Table of volume per atom and bulk modulus for crystals that contain lithium

Here are 10 crystals that contain lithium with their volume per atom and bulk modulus, calculated with PBEsol using Quantum ESPRESSO 7.5.

```
crystal       structure  volume per atom (Å³)  bulk modulus (GPa)
K3LiBr4           Pm-3m                 31.98                  18
LiLa             P4/mmm                 27.88                  25
Li3Mg5            Im-3m                 20.66                  29
LiCl        zinc blende                 20.13                  26
Li7Zn             P-6m2                 17.57                  19
LiTlC      half-Heusler                 14.02                  82
LiPd2Si         Heusler                 12.69                 159
Li2HgGeO4        C222_1                 12.59                  69
LiYO2          I4_1/amd                 12.55                 106
KLi3F4            Pm-3m                 12.23                  50
```

Where the bulk modulus is higher, the volume per atom tends to be smaller. Against this, LiPd2Si has a higher bulk modulus than KLi3F4 (159 GPa against 50 GPa), while its volume per atom is larger: 12.69 Å³ against 12.23 Å³. Likewise, Li3Mg5 has a higher bulk modulus than Li7Zn, 29 GPa against 19 GPa, but a larger volume per atom, 20.66 Å³ against 17.57 Å³. In terms of bulk modulus, the range runs from 18 GPa for K3LiBr4 up to 159 GPa for LiPd2Si.